Below are calculated values of the maximum zone-centre phonon frequency without LO shift, elastic constant C33, mean nearest-neighbour distance and elastic constant C11 for 9 crystals of space group R3m. The method throughout was PET-MAD-S 1.6, run in UPET 0.3.1.

| crystal | max. phonon at Γ, no LO shift (cm⁻¹) | C33 (GPa) | mean nearest-neighbour distance (Å) | C11 (GPa) |
|---|---|---|---|---|
| HfTi4CN4 | 656.4 | 424.04 | 2.14 | 460.1 |
| VWPC | 653.6 | 397.30 | 2.19 | 368.9 |
| Al5As2P2N | 713.5 | 196.39 | 2.25 | 124.9 |
| Ag4PbP10 | 453.3 | 130.01 | 2.30 | 90.9 |
| Zn5Te2S3 | 328.6 | 116.40 | 2.41 | 105.0 |
| Mg5TeS4 | 406.1 | 89.34 | 2.48 | 84.3 |
| BaHfGeCl | 192.7 | 75.10 | 2.86 | 59.9 |
| SiSn3C | 749.5 | 70.12 | 2.32 | 77.9 |
| MgHgTeSe | 249.3 | 68.42 | 2.70 | 65.4 |

On the whole, crystals with a higher elastic constant C11 also have a higher elastic constant C33. The tendency is not without exceptions. Zn5Te2S3 goes against this: its elastic constant C11 is higher than that of Ag4PbP10 (105.0 GPa against 90.9 GPa), yet its elastic constant C33 is lower (116.40 GPa against 130.01 GPa). For elastic constant C33, the extremes are HfTi4CN4 at 424.04 GPa and MgHgTeSe at 68.42 GPa, the former being the highest and the latter the lowest in the set. The 3 crystals that contain carbon have a mean elastic constant C33 of 297.15 GPa, against 112.61 GPa for the others.

Not all of these crystals need exist outside calculations. Some are purely hypothetical, and these results say nothing about whether they can be made.